**Calculated defect formation energy and maximum shift of a host atom, point defects in crystals that contain aluminium**

This entry records the defect formation energy and maximum shift of a host atom of 13 point defects in crystals that contain aluminium. The values came from SevenNet-0+D3(BJ) calculations run in SevenNet.

```
crystal      crystal structure                                                                                              defect  defect formation energy (eV)  max. shift of a host atom (Å)
Al2SbAs                    R3m                                         Sb-on-Al antisite (next to 3 As and 1 Sb), cell of 28 atoms                         1.286                          0.298
K2AlF5                  P4/mmm                                                                    K interstitial, cell of 33 atoms                        -1.800                          0.362
Al5InAs6                  P3m1                                                          Al vacancy (site 3 of 5), cell of 47 atoms                         2.510                          0.324
Al3GaO6                     R3                                                                    H interstitial, cell of 41 atoms                         1.620                          0.196
AlHSe2                    Pnma                                                                         H vacancy, cell of 31 atoms                         0.424                          0.127
AlGaCu2O4                 C2/m                             Cu vacancy, +2.4% biaxial strain in the (10-10) plane, cell of 31 atoms                         1.006                          0.083
Al2SbP                     R3m                                          Sb-on-Al antisite (next to 3 P and 1 Sb), cell of 28 atoms                         1.315                          0.286
Al2In3As2P3                R3m                                                         As vacancy (next to 4 Al), cell of 29 atoms                         3.633                          0.582
CdAl2O4                 spinel                                                                    H interstitial, cell of 29 atoms                         1.635                          0.442
Al2GaP3                   P3m1                                                          P vacancy (next to 4 Al), cell of 23 atoms                         3.768                          0.453
GaAlP2                     R3m                                                                   Ga interstitial, cell of 29 atoms                         2.036                          0.337
YAlO3                     Imma                                                                  Al-on-Y antisite, cell of 40 atoms                         3.721                          0.544
AlGaInP3                    Cm  P vacancy (next to 1 Al, 2 Ga and 1 In), +1.6% biaxial strain in the (100) plane, cell of 35 atoms                         2.693                          0.779
```

The table showed a tendency for the defect formation energy to be higher in crystals whose maximum shift of a host atom was larger. The K interstitial in K2AlF5 and the H interstitial in Al3GaO6 were one exception. Although the K interstitial in K2AlF5 had the larger maximum shift of a host atom (0.362 Å, against 0.196 Å for the H interstitial in Al3GaO6), its defect formation energy of -1.800 eV was lower than the 1.620 eV of the H interstitial in Al3GaO6. Mean maximum shift of a host atom: 0.562 Å for the 3 crystals that contain indium, 0.313 Å for the others. The P vacancy in AlGaInP3 came out with the largest maximum shift of a host atom (0.779 Å), while the Cu vacancy in AlGaCu2O4 had the smallest maximum shift of a host atom (0.083 Å).